Survey of mean nearest-neighbour distance and formation energy across crystals that contain molybdenum

Listed below are the mean nearest-neighbour distance and formation energy of 10 crystals that contain molybdenum, as obtained from calculations at the PBEsol level with VASP. The column for mean atomic mass is derived from the chemical formulae rather than from the calculations.

| crystal | structure | mean nearest-neighbour distance (Å) | formation energy (eV/atom) | mean atomic mass (u) |
|---|---|---|---|---|
| AlMoN2 | Pmma | 2.06 | -0.72 | 38 |
| MoBC | P-6m2 | 1.90 | 0.31 | 40 |
| Ti3MoN2 | Pc | 2.04 | -1.24 | 45 |
| Ni4Mo | I4/m | 2.50 | -0.11 | 66 |
| CaMgMo2Se8 | I-4 | 2.42 | -0.48 | 74 |
| HfMoN2 | P3m1 | 2.21 | -1.06 | 76 |
| NiMo2 | fluorite | 2.46 | 0.71 | 84 |
| PtMo3 | Cu3Au type | 2.78 | -0.11 | 121 |
| Ag3Ir3W4Mo2 | Pm | 2.71 | 0.20 | 152 |
| W6Mo | Fmmm | 2.73 | -0.01 | 171 |

The data suggest a general tendency: where the mean atomic mass is higher, the mean nearest-neighbour distance is usually larger too. An exception is HfMoN2. Its mean atomic mass (76 u) is higher than that of Ni4Mo (66 u), yet its mean nearest-neighbour distance, 2.21 Å, is smaller than the 2.50 Å of Ni4Mo. Of all entries, PtMo3 has the largest mean nearest-neighbour distance and MoBC the smallest mean nearest-neighbour distance, at 2.78 Å and 1.90 Å respectively.